# Table of Young's modulus and lattice parameter c for crystals of space group P-31m that contain oxygen

This table holds the Young's modulus and lattice parameter c that I calculated for 10 crystals of space group P-31m that contain oxygen. The calculations were done with PBEsol in VASP.

| crystal | Young's modulus (GPa) | c (Å) |
|---|---|---|
| Al2MoO6 | 409.5 | 4.2597 |
| NiP2O6 | 319.4 | 4.3579 |
| NiAs2O6 | 231.2 | 4.3869 |
| NiSb2O6 | 178.2 | 4.3763 |
| LiGaPb2O6 | 161.4 | 4.7103 |
| SrSb2O6 | 123.2 | 5.3785 |
| Ta2PbO6 | 118.6 | 5.2824 |
| HgAs2O6 | 114.7 | 5.0094 |
| CdBi2O6 | 97.0 | 4.7588 |
| BaW2O6 | 60.9 | 5.4303 |

As a rule, the Young's modulus is lower where the lattice parameter c is larger, though not in every case. An exception is SrSb2O6: its lattice parameter c (5.3785 Å) is larger than that of CdBi2O6 (4.7588 Å), yet its Young's modulus (123.2 GPa) is higher than that of CdBi2O6 (97.0 GPa).